Collected here are the minimum direct gap and ionisation energy of 14 films that contain strontium. None of the values is taken from experiment, since each was obtained in a PBEsol calculation with Quantum ESPRESSO. The crystal structures were taken from an earlier relaxation with PBE.

| crystal | crystal structure | film | minimum direct gap (eV) | ionisation energy (eV) |
|---|---|---|---|---|
| SrF2(111) | fluorite | 13.5 Å | 6.4 | 7.70 |
| BaSrF4(11-20) | R-3m | 6.4 Å | 5.3 | 6.21 |
| SrPbCl4(11-20) | R-3m | 10.0 Å | 4.1 | 6.86 |
| Sr2ZrHfO6(001) | P2_1/c | 11.7 Å | 3.7 | 5.82 |
| SrZrO3(100) | Pnma | 11.8 Å | 3.6 | 5.83 |
| Sr2SO(11-20) | R-3m | 7.9 Å | 2.2 | 4.24 |
| SrCaTeS(11-20) | R3m | 11.0 Å | 1.6 | 4.24 |
| SrSnSe2(11-20) | R-3m | 8.8 Å | 1.5 | 4.14 |
| BaSrO2(11-20) | R-3m | 9.6 Å | 1.5 | 2.85 |
| BaSrH4(101) | P4/mmm | 10.6 Å | 1.5 | 4.06 |
| Sr4BrN2F(11-20) | – | 8 Å, Br at the surface | 0.8 | 2.85 |
| Sr4N2ClF(11-20) | – | 8 Å, Cl at the surface | 0.8 | 2.55 |
| Sr2NF(11-20) | – | 8 Å, F at the surface | 0.6 | 2.44 |
| SrCdGeTe4(100) | – | 13 Å, Te at the surface | 0.6 | 5.43 |

At the upper end of the ionisation energy values stands SrF2(111) with 7.70 eV, and at the lower end stands Sr2NF(11-20) with 2.44 eV. Crystals with a larger minimum direct gap tend to have a higher ionisation energy as well, although the trend is not strict. One pair that departs from this trend is BaSrO2(11-20) and SrCdGeTe4(100). Although the minimum direct gap of BaSrO2(11-20) is larger (1.5 eV compared with 0.6 eV), its ionisation energy of 2.85 eV is lower than the 5.43 eV found for SrCdGeTe4(100). Splitting the table into the 3 crystals that contain nitrogen and the rest, we obtain mean ionisation energy values of 2.61 eV and 5.22 eV, respectively.